Using VASP at the r2SCAN level, the net spin moment per atom and work function were obtained for 21 films with (110) faces. They are listed below. Before these calculations, the structures were relaxed with PBE.

| crystal | crystal structure | film | net moment per atom (μB) | work function (eV) |
|---|---|---|---|---|
| Fe2NiRu(110) | P4/mmm | 8.4 Å | 2.071 | 4.77 |
| Co2NiIr(110) | Pmmm | 6.3 Å | 1.415 | 5.08 |
| CoNiPt2(110) | Pmmm | 8.7 Å | 0.945 | 5.08 |
| SmCd(110) | CsCl type | 5.5 Å | 3.177 | 3.06 |
| FeCo(110) | CsCl type | 12.1 Å | 2.379 | 4.87 |
| FeNi2Pt(110) | Pmmm | 6.4 Å | 1.255 | 5.07 |
| Fe3Co2Pt(110) | P4/mmm | 5.9 Å | 2.212 | 4.90 |
| VNiSi(110) | half-Heusler | 3.9 Å | 0.332 | 4.52 |
| MnNiAs(110) | half-Heusler | 10.0 Å | 1.351 | 4.55 |
| MnNi(110) | CsCl type | 6.2 Å | 2.352 | 4.48 |
| MnGa(110) | P4/mmm | 11.5 Å | 1.560 | 4.50 |
| CoNiCu(110) | I4mm | 8.8 Å | 0.860 | 4.59 |
| MnFe2Co(110) | P4mm | 8.0 Å | 2.694 | 4.64 |
| TiCrN2(110) | P4/mmm | 8.4 Å | 0.726 | 3.36 |
| CrAu4(110) | I4/m | 9.3 Å | 0.832 | 5.06 |
| Fe3Ni2(110) | I4/mmm | 3.5 Å | 2.136 | 4.46 |
| NiMoSi(110) | half-Heusler | 4.0 Å | 0.000 | 4.59 |
| GdO(110) | zinc blende | 5.7 Å | 3.667 | 3.01 |
| MnCoPd2(110) | Pmmm | 8.9 Å | 1.727 | 4.60 |
| FeRu2Si(110) | Heusler | 6.3 Å | 1.056 | 4.64 |
| FeCoNi2(110) | Pmm2 | 4.1 Å | 1.608 | 4.89 |

The largest net spin moment per atom belongs to GdO(110) (3.667 μB) and the smallest to NiMoSi(110) (0.000 μB). Across this table, the work function gives no clear guide to the net spin moment per atom. Crystals that contain silicon (3 of them) have an average net spin moment per atom of 0.463 μB, and the others one of 1.831 μB. The work function hardly differs between CoNiCu(110) and MnFe2Co(110) (4.59 eV, 4.64 eV), while the net spin moment per atom does: 0.860 μB against 2.694 μB.